We have now calculated the Young's modulus, elastic constant C13, minimum optical phonon frequency and Debye temperature for 8 crystals that contain tin, using MACE-MPA-0 in MACE, and the results are collected in the table.

```json
[
  {"crystal": "CsSnI2Br", "structure": "P4/mmm", "Young's modulus (GPa)": 21.52, "C13 (GPa)": 8.3, "min. optical phonon at Γ (cm⁻¹)": -56.7, "elastic Debye temperature (K)": 130},
  {"crystal": "GeSnPbC", "structure": "P3m1", "Young's modulus (GPa)": 36.36, "C13 (GPa)": 44.5, "min. optical phonon at Γ (cm⁻¹)": 33.9, "elastic Debye temperature (K)": 157},
  {"crystal": "MgSnAsP", "structure": "R3m", "Young's modulus (GPa)": 37.63, "C13 (GPa)": 25.9, "min. optical phonon at Γ (cm⁻¹)": 74.3, "elastic Debye temperature (K)": 212},
  {"crystal": "Cu3Pd3Sn2", "structure": "P-6m2", "Young's modulus (GPa)": 104.26, "C13 (GPa)": 86.5, "min. optical phonon at Γ (cm⁻¹)": 55.2, "elastic Debye temperature (K)": 264},
  {"crystal": "BaSnSeO2", "structure": "P4/mmm", "Young's modulus (GPa)": 107.26, "C13 (GPa)": 26.3, "min. optical phonon at Γ (cm⁻¹)": -110.6, "elastic Debye temperature (K)": 324},
  {"crystal": "Ni2AuSn", "structure": "P4/mmm", "Young's modulus (GPa)": 117.32, "C13 (GPa)": 121.4, "min. optical phonon at Γ (cm⁻¹)": 76.2, "elastic Debye temperature (K)": 258},
  {"crystal": "Ge3Sn3N8", "structure": "P-6", "Young's modulus (GPa)": 125.67, "C13 (GPa)": 72.0, "min. optical phonon at Γ (cm⁻¹)": -82.7, "elastic Debye temperature (K)": 398},
  {"crystal": "SiSn3O8", "structure": "R-3", "Young's modulus (GPa)": 293.12, "C13 (GPa)": 119.1, "min. optical phonon at Γ (cm⁻¹)": 88.6, "elastic Debye temperature (K)": 621}
]
```

As a rough rule here, the higher the elastic constant C13, the higher the Young's modulus. The trend does not hold for GeSnPbC compared with MgSnAsP. With 44.5 GPa against 25.9 GPa, GeSnPbC has the higher elastic constant C13, but its Young's modulus of 36.36 GPa is lower than that of MgSnAsP, which is 37.63 GPa. Ni2AuSn comes out on top for elastic constant C13 with 121.4 GPa, while CsSnI2Br sits at the bottom with 8.3 GPa.

Where the table gives a negative frequency, the frequency is really imaginary, so that structure is not stable in the form shown. Keep in mind that these results say nothing about whether every crystal here can actually be made. Some exist only on paper.